### Summary of computed maximum atomic spin moment and change in volume per atom for point defects in crystals that contain silicon

The table lists the maximum atomic spin moment and change in volume per atom of 13 point defects in crystals that contain silicon, calculated with PBEsol in VASP.

```
crystal     crystal structure                      defect  max. spin moment of an atom (μB)  change in volume (%)
ZrHfSi2O8                 I-4  Cl-doped, cell of 24 atoms                             0.489                   5.2
HfSiO4                  F-43m  Ga-doped, cell of 24 atoms                             0.102                   4.1
TiSi5N8                    Pm   S-doped, cell of 28 atoms                             0.531                   3.7
SiO2                   C222_1                    4.17% As                             0.389                   3.4
Si2GeN4                    Pm  Sb-doped, cell of 28 atoms                             0.179                   3.0
Mg2SiO4                spinel                      25% Ga                             0.130                   3.0
Si3N4                  P6_3/m                     12.5% C                             0.339                   2.7
Si2SnN4                    Cc   O-doped, cell of 28 atoms                             0.258                   0.5
FeSi                    P2_13                    12.5% Co                             0.202                   0.0
VNiSi            half-Heusler                      25% Fe                             0.343                  -1.1
La2Si3N4O3            P-42_1m                     8.33% B                             0.142                  -1.3
LuNbSi2O8               I-4m2   B-doped, cell of 36 atoms                             0.162                  -1.6
Hf2SiSnO8               I-4m2   V-doped, cell of 24 atoms                             1.022                  -2.7
```

The change in volume per atom and the maximum atomic spin moment did not show any consistent trend with respect to each other in this set. With 5.2 %, Cl-doped ZrHfSi2O8 showed the largest change in volume per atom of all entries. At the other end, the change in volume per atom of V-doped Hf2SiSnO8 was -2.7 %.